# Table of maximum zone-centre phonon frequency without LO shift and bulk modulus for crystals of space group C2/m that contain molybdenum

The workflow computed maximum zone-centre phonon frequency without LO shift and bulk modulus for 12 crystals of space group C2/m that contain molybdenum. It used EAM as the method and LAMMPS as the program. The results are collected in the following table. Mean atomic masses are taken from the chemical formulas. They are not outputs of the calculations.

```
crystal    max. phonon at Γ, no LO shift (cm⁻¹)  mean atomic mass (u)  bulk modulus (GPa)
Ti2Mo5                                      308                 82.21               200.7
Zr4Fe3Mo5                                   336                 84.35               204.9
AgMo7                                       276                 97.44               213.9
Ag3Mo5                                      241                100.42               185.9
WMo3                                        280                117.92               294.5
W2Mo5                                       269                121.06               292.6
W3Mo5                                       274                128.91               291.1
Ta2W2Mo3                                    244                145.35               255.2
W4Mo3                                       253                146.17               291.5
Ta2WMo2                                     241                147.53               245.3
W5Mo2                                       260                158.73               293.2
W6Mo                                        255                171.28               302.5
```

As a rule, the bulk modulus is higher in crystals whose mean atomic mass is higher. Compare Ta2WMo2 with WMo3. The mean atomic mass is 147.53 u for Ta2WMo2 and 117.92 u for WMo3, so it is higher for Ta2WMo2. The bulk modulus is 245.3 GPa for Ta2WMo2 and 294.5 GPa for WMo3, which is lower for Ta2WMo2. For W6Mo, the bulk modulus is 302.5 GPa. No other crystal in the table reaches this value. At the other end, Ag3Mo5 has the lowest bulk modulus, 185.9 GPa.